## Calculated density of states near the Fermi level and longitudinal speed of sound for crystals of space group Imm2 that contain nitrogen

This entry collects density of states near the Fermi level and longitudinal speed of sound of 9 crystals of space group Imm2 that contain nitrogen, each obtained with PBEsol in VASP.

| crystal | DOS within 0.2 eV of the Fermi level (states/eV per atom) | longitudinal speed of sound (km/s) |
|---|---|---|
| VMoN2 | 0.47 | 9.4 |
| NbMoN2 | 0.36 | 8.6 |
| Hf4NbC3N2 | 0.26 | 6.6 |
| GaIn2AsN2 | 0.16 | 5.1 |
| TaVN2 | 0.10 | 7.9 |
| TaNbN2 | 0.07 | 7.7 |
| AlGa2AsN2 | 0.07 | 6.5 |
| Ga3AsN2 | 0.06 | 6.1 |
| AlIn2AsN2 | 0.04 | 5.4 |

The density of states near the Fermi level tends to follow the longitudinal speed of sound: a higher longitudinal speed of sound usually comes with a higher density of states near the Fermi level. TaNbN2 and GaIn2AsN2 go against this tendency: TaNbN2 has the higher longitudinal speed of sound (7.7 km/s against 5.1 km/s), yet its density of states near the Fermi level is lower (0.07 states/eV per atom against 0.16 states/eV per atom). The longitudinal speed of sound of VMoN2, 9.4 km/s, is the highest longitudinal speed of sound listed, while that of GaIn2AsN2, 5.1 km/s, is the lowest longitudinal speed of sound.